Calculated volume per atom and maximum atomic spin moment of crystals that contain nitrogen

Listed below are 9 crystals that contain nitrogen. For each, the volume per atom and maximum atomic spin moment were calculated with PBE, using Quantum ESPRESSO 7.5.

| crystal | volume per atom (Å³) | max. spin moment of an atom (μB) |
|---|---|---|
| RbMnCuN2 (P-4m2) | 16.666 | 2.7 |
| Mn3AgN (Pm-3m) | 12.853 | 3.0 |
| Mn9Ag2IrN3 (P-3m1) | 12.536 | 2.9 |
| Sc2MnSiN4 (P-6m2) | 11.793 | 3.4 |
| Fe4N (P-43m) | 11.316 | 2.0 |
| GaFe2NiN (P4/mmm) | 10.932 | 1.8 |
| Fe4N (Pm-3m) | 10.891 | 2.7 |
| Ti2Nb3VN6 (Cm) | 10.114 | 0.3 |
| Li3FeN2 (Ibam) | 8.863 | 0.8 |

- The largest maximum atomic spin moment in the table belongs to Sc2MnSiN4, at 3.4 μB. The smallest belongs to Ti2Nb3VN6, at 0.3 μB.
- As a rule, a larger volume per atom comes with a larger maximum atomic spin moment. The trend is clear but not strict.
- RbMnCuN2 and Sc2MnSiN4 form an exception. The volume per atom of RbMnCuN2 is 16.666 Å³, against 11.793 Å³ for Sc2MnSiN4. The maximum atomic spin moment of RbMnCuN2 is 2.7 μB, which is smaller than the 3.4 μB of Sc2MnSiN4.
- The 4 crystals that contain manganese have a mean maximum atomic spin moment of 3.0 μB. The other crystals have a mean of 1.5 μB.